## Point defects in crystals that contain cadmium: computed change in volume per atom and distance to the site's neighbours

The table below lists the change in volume per atom and distance to the site's neighbours of 14 point defects in crystals that contain cadmium, all calculated with PET-MAD-S 1.6 in UPET.

```
crystal       crystal structure                                             defect  change in volume (%)  mean distance to neighbours (Å)
Zn2Cd4Te3Se3                 Cm                                             25% Al                 −2.10                           2.5502
ZrCdSb2                    P3m1                                           11.1% Cu                 −1.48                           2.6333
Cd                          hcp                                           2.78% Al                 −0.83                           2.9293
Cd2AsCl                     R3m  12.5% S, +2.4% biaxial strain in the (0001) plane                 −0.70                           2.6306
CdPd5As                  P4/mmm                                             10% Zn                 −0.16                           2.8186
CdTe                   wurtzite                         Br-doped, cell of 36 atoms                  0.13                           3.0030
ZnCdSe2                    P3m1                                           6.25% As                  0.21                           2.4034
Cd5HgSe4S2                 P3m1                                              5% In                  0.21                           2.5918
SrCd                  CsCl type                          K-doped, cell of 32 atoms                  0.56                           3.5579
CdSnO3                     C2/m                                             25% Sb                  1.41                           2.0404
MgZn4CdO6                  P3m1                         In-doped, cell of 36 atoms                  1.47                           2.0795
Mg2ZnCdTe4                   P1                         In-doped, cell of 32 atoms                  1.77                           2.8406
CdAs2                    I4_122                                           6.25% Bi                  1.95                           2.8352
Mg4CdTe4Se                 R-3m                                             25% Sb                  4.49                           3.0991
```

With 4.49 %, Mg4CdTe4Se with 25% Sb shows the largest change in volume per atom of the set, whereas Zn2Cd4Te3Se3 with 25% Al, at −2.10 %, shows the smallest change in volume per atom. Within this set, the change in volume per atom and the distance to the site's neighbours do not follow each other in any clear way. A mean change in volume per atom of 2.58 % is found for the 3 crystals that contain magnesium, compared with −0.07 % for the others.